Consider the 18 crystals of three elements in the table below, whose Fermi velocity and density of states near the Fermi level have been obtained from PBE calculations run in ABINIT 10.8.3. The crystal structures used here had been relaxed beforehand with another method, PBEsol. Unlike the other columns, the mean atomic mass needs no calculation of this kind, since it follows from the formula.

```json
[
  {"crystal": "VRuSi", "structure": "half-Heusler", "mean atomic mass (u)": 60, "mean Fermi velocity (×10⁵ m/s)": 2.32, "DOS within 0.2 eV of the Fermi level (states/eV per atom)": 1.48},
  {"crystal": "TiVSi2", "structure": "P4/mmm", "mean atomic mass (u)": 39, "mean Fermi velocity (×10⁵ m/s)": 2.83, "DOS within 0.2 eV of the Fermi level (states/eV per atom)": 0.75},
  {"crystal": "Nb2PbS", "structure": "Imm2", "mean atomic mass (u)": 106, "mean Fermi velocity (×10⁵ m/s)": 2.71, "DOS within 0.2 eV of the Fermi level (states/eV per atom)": 0.72},
  {"crystal": "TiRu2W", "structure": "P4/mmm", "mean atomic mass (u)": 108, "mean Fermi velocity (×10⁵ m/s)": 4.76, "DOS within 0.2 eV of the Fermi level (states/eV per atom)": 0.68},
  {"crystal": "NbMoN2", "structure": "P4/mmm", "mean atomic mass (u)": 54, "mean Fermi velocity (×10⁵ m/s)": 5.30, "DOS within 0.2 eV of the Fermi level (states/eV per atom)": 0.63},
  {"crystal": "TaVH", "structure": "Cm", "mean atomic mass (u)": 78, "mean Fermi velocity (×10⁵ m/s)": 4.44, "DOS within 0.2 eV of the Fermi level (states/eV per atom)": 0.62},
  {"crystal": "Ti2SiGe", "structure": "C2/m", "mean atomic mass (u)": 49, "mean Fermi velocity (×10⁵ m/s)": 3.71, "DOS within 0.2 eV of the Fermi level (states/eV per atom)": 0.59},
  {"crystal": "Al2CoRu", "structure": "P4/mmm", "mean atomic mass (u)": 53, "mean Fermi velocity (×10⁵ m/s)": 3.82, "DOS within 0.2 eV of the Fermi level (states/eV per atom)": 0.57},
  {"crystal": "Ti2SiGe", "structure": "P2/m", "mean atomic mass (u)": 49, "mean Fermi velocity (×10⁵ m/s)": 3.48, "DOS within 0.2 eV of the Fermi level (states/eV per atom)": 0.55},
  {"crystal": "TiTaSi2", "structure": "Pmmm", "mean atomic mass (u)": 71, "mean Fermi velocity (×10⁵ m/s)": 5.03, "DOS within 0.2 eV of the Fermi level (states/eV per atom)": 0.54},
  {"crystal": "HfTaSi2", "structure": "Pmmm", "mean atomic mass (u)": 104, "mean Fermi velocity (×10⁵ m/s)": 6.01, "DOS within 0.2 eV of the Fermi level (states/eV per atom)": 0.49},
  {"crystal": "LiZrPt2", "structure": "Heusler", "mean atomic mass (u)": 122, "mean Fermi velocity (×10⁵ m/s)": 7.49, "DOS within 0.2 eV of the Fermi level (states/eV per atom)": 0.48},
  {"crystal": "ZrTaSi2", "structure": "Immm", "mean atomic mass (u)": 82, "mean Fermi velocity (×10⁵ m/s)": 6.22, "DOS within 0.2 eV of the Fermi level (states/eV per atom)": 0.45},
  {"crystal": "ScTaH2", "structure": "Pmmm", "mean atomic mass (u)": 57, "mean Fermi velocity (×10⁵ m/s)": 3.53, "DOS within 0.2 eV of the Fermi level (states/eV per atom)": 0.37},
  {"crystal": "ZrHfN2", "structure": "P4/mmm", "mean atomic mass (u)": 74, "mean Fermi velocity (×10⁵ m/s)": 10.08, "DOS within 0.2 eV of the Fermi level (states/eV per atom)": 0.31},
  {"crystal": "AlCuAg", "structure": "P3m1", "mean atomic mass (u)": 66, "mean Fermi velocity (×10⁵ m/s)": 9.15, "DOS within 0.2 eV of the Fermi level (states/eV per atom)": 0.31},
  {"crystal": "HfNbC2", "structure": "P4/mmm", "mean atomic mass (u)": 74, "mean Fermi velocity (×10⁵ m/s)": 7.12, "DOS within 0.2 eV of the Fermi level (states/eV per atom)": 0.30},
  {"crystal": "Al2NiCu", "structure": "P4/mmm", "mean atomic mass (u)": 44, "mean Fermi velocity (×10⁵ m/s)": 9.39, "DOS within 0.2 eV of the Fermi level (states/eV per atom)": 0.23}
]
```

The Fermi velocity and the density of states near the Fermi level tend to move in opposite directions: where the Fermi velocity is higher, the density of states near the Fermi level is usually lower. NbMoN2 and ScTaH2 go against this tendency. NbMoN2 has the higher Fermi velocity (5.30 ×10⁵ m/s against 3.53 ×10⁵ m/s), yet its density of states near the Fermi level is higher: 0.63 states/eV per atom against 0.37 states/eV per atom. Likewise, TiRu2W has a higher Fermi velocity than Ti2SiGe (P2/m) (4.76 ×10⁵ m/s versus 3.48 ×10⁵ m/s), but its density of states near the Fermi level is higher, with 0.68 states/eV per atom for TiRu2W compared with 0.55 states/eV per atom for Ti2SiGe (P2/m).